### Calculated bulk modulus, longitudinal speed of sound, transverse speed of sound and density of states near the Fermi level for crystals of space group Cmmm

Recorded below are the bulk modulus, longitudinal speed of sound, transverse speed of sound and density of states near the Fermi level of 9 crystals of space group Cmmm. Every value was calculated with r2SCAN using the unnamed plane-wave code.

| crystal | bulk modulus (GPa) | longitudinal speed of sound (km/s) | transverse speed of sound (km/s) | DOS within 0.2 eV of the Fermi level (states/eV per atom) |
|---|---|---|---|---|
| ZrW | 173.91 | 4.379 | 1.96 | 1.2 |
| TaNb | 188.71 | 4.508 | 2.00 | 1.3 |
| TaW3 | 287.75 | 4.963 | 2.62 | 0.4 |
| TaNbMo2 | 228.77 | 5.291 | 2.49 | 0.7 |
| AgMo3 | 209.63 | 5.312 | 2.42 | 0.6 |
| TaIrO4 | 272.55 | 5.731 | 2.36 | 0.2 |
| TiMo3 | 225.00 | 6.319 | 3.30 | 0.8 |
| ScWO4 | 220.97 | 7.031 | 3.66 | 0.3 |
| VWSi4 | 209.67 | 7.766 | 4.89 | 0.3 |

On the whole, the density of states near the Fermi level is lower where the longitudinal speed of sound is higher. A departure from this is found for TiMo3 and TaW3. Although the longitudinal speed of sound of TiMo3 is higher (6.319 km/s versus 4.963 km/s), its density of states near the Fermi level is higher (0.8 states/eV per atom versus 0.4 states/eV per atom). No crystal in the table exceeds TaNb in density of states near the Fermi level (1.3 states/eV per atom), and none falls below TaIrO4 (0.2 states/eV per atom).